### Band gap and electron affinity of films that contain indium

All values of band gap and electron affinity in this table come from HSE06 calculations performed with the unnamed code on 12 films that contain indium. Prior to computing the properties, each structure was relaxed with PBEsol.

```
crystal,crystal structure,film,band gap (eV),electron affinity (eV)
In6PN5(10-10),P31m,16.4 Å,1.01,4.42
MgGaInO4(11-20),R3m,8.4 Å,3.35,3.59
AlGaInSb3(100),Imm2,11.1 Å,1.07,3.86
AlInSbAs(11-20),P3m1,13.0 Å,1.44,3.85
ScAl2InN4(11-20),P3m1,6.6 Å,2.57,2.85
ScIn2Cu3O6(010),C2/m,9.8 Å,1.78,3.12
In5Sb2As3(110),–,"11 Å, Sb at the surface",0.99,3.83
GaIn3N4(11-20),R3m,6.9 Å,1.57,4.34
Li2ScInO4(100),I-4m2,6.4 Å,3.91,2.13
Al2Ga3InSb6(10-10),P31m,6.6 Å,1.00,4.34
InAs(110),–,"11 Å, As at the surface",1.29,3.95
AlIn2Sb2As(100),Imm2,4.4 Å,1.92,3.45
```

There is a general tendency for the band gap to be smaller where the electron affinity is larger. Compared with In5Sb2As3(110), GaIn3N4(11-20) has a larger electron affinity (4.34 eV vs. 3.83 eV) and still a larger band gap (1.57 eV vs. 0.99 eV), contrary to the trend. A mean electron affinity of 2.70 eV is found for the 3 entries that contain scandium, while the remaining entries give 3.96 eV. With 4.42 eV, In6PN5(10-10) shows the largest electron affinity in the table, while the smallest electron affinity, 2.13 eV, belongs to Li2ScInO4(100).